The table lists the distance to the site's neighbours and substitution energy of 15 point defects in crystals that contain hafnium. All values were calculated with PBEsol in the unnamed code.

```
crystal     crystal structure                            defect  mean distance to neighbours (Å)  substitution energy (eV)
Hf2TiC3                I4/mmm         N-doped, cell of 30 atoms                            2.263                    -2.331
SrHfP2                   R-3m         Y-doped, cell of 28 atoms                            2.863                    -0.971
HfNbCN                    R3m        Ta-doped, cell of 28 atoms                            2.210                    -0.062
HfTiGa2As2                 C2        Nb-doped, cell of 36 atoms                            2.831                     0.147
HfTiIr2Si4                 Pm        Co-doped, cell of 32 atoms                            2.566                     0.620
Hf2TiVSi4                  Pm         W-doped, cell of 32 atoms                            2.651                     0.697
Hf3CN2                   Immm         B-doped, cell of 30 atoms                            2.283                     0.769
HfSiC2                     Cm         B-doped, cell of 32 atoms                            2.189                     1.236
HfTiSe4                    Pc        Sb-doped, cell of 24 atoms                            2.784                     1.699
HfTiSe2S2                   –  P-doped, sheet, cell of 36 atoms                            2.479                     2.280
HfTi7N4                  Amm2         P-doped, cell of 24 atoms                            2.285                     2.681
ZrHf3Ti2N6               C2/m        Ru-doped, cell of 24 atoms                            2.205                     4.843
HfC                 rock salt        Na-doped, cell of 32 atoms                            2.410                     7.323
Hf3N4                   I-43d        Te-doped, cell of 56 atoms                            2.373                     7.887
Hf2Ti5N7                 C2/m        Bi-doped, cell of 28 atoms                            2.337                     8.248
```

No consistent relation between the substitution energy and the distance to the site's neighbours appears in this set. The largest distance to the site's neighbours belongs to Y-doped SrHfP2, at 2.863 Å. The smallest distance to the site's neighbours belongs to B-doped HfSiC2, at 2.189 Å. Split the table. The 6 crystals that contain nitrogen average 2.282 Å in distance to the site's neighbours. The others average 2.560 Å. Defect energies here are for neutral defects. Atoms are exchanged with the pure elements.